### Crystals of space group C2/m: formation energy and minimum direct gap

Using GPAW 26.7.0 and r2SCAN, I worked out the formation energy and minimum direct gap of 15 crystals of space group C2/m. The results are gathered in the table. Unlike the other values, the mean atomic mass comes straight from the chemical formula.

| crystal | mean atomic mass (u) | formation energy (eV/atom) | minimum direct gap (eV) |
|---|---|---|---|
| Zr3HfO8 | 48 | -3.72 | 4.2 |
| HfO2 | 70 | -3.71 | 5.8 |
| ZrO2 | 41 | -3.68 | 5.2 |
| TiO2 | 27 | -3.30 | 3.4 |
| YSc4InN6 | 39 | -1.74 | 1.9 |
| Cd2Sn3O8 | 55 | -1.66 | 1.8 |
| SrTl2PbI6 | 146 | -1.27 | 2.9 |
| Mg3Zn2Cd3S8 | 50 | -1.06 | 1.6 |
| TiZnTl2S4 | 81 | -0.92 | 0.6 |
| Pb8TeSe7 | 146 | -0.65 | 0.6 |
| Mg2HgC3N6 | 31 | -0.36 | 2.2 |
| Ge3SnTe2Se2 | 94 | -0.12 | 0.2 |
| TlAu3S2 | 143 | -0.10 | 0.9 |
| Ge6Te3Se2S | 84 | -0.06 | 0.3 |
| SiGe | 50 | 0.02 | 0.7 |

As a rule of thumb, the minimum direct gap and the formation energy pull in opposite directions here: where the minimum direct gap is larger, the formation energy tends to be lower. Mg2HgC3N6 and Mg3Zn2Cd3S8 break the pattern. With 2.2 eV, Mg2HgC3N6 has the larger minimum direct gap (against 1.6 eV for Mg3Zn2Cd3S8), while its formation energy of -0.36 eV/atom is higher than the -1.06 eV/atom of Mg3Zn2Cd3S8. If I sort the table by formation energy, SiGe comes out on top at 0.02 eV/atom and Zr3HfO8 at the bottom at -3.72 eV/atom. The formation energy decreases step by step as one element moves down its group: TiO2 -3.30 eV/atom, ZrO2 -3.68 eV/atom, HfO2 -3.71 eV/atom. On average, the formation energy is -3.21 eV/atom for the 5 crystals that contain oxygen and -0.63 eV/atom for the rest.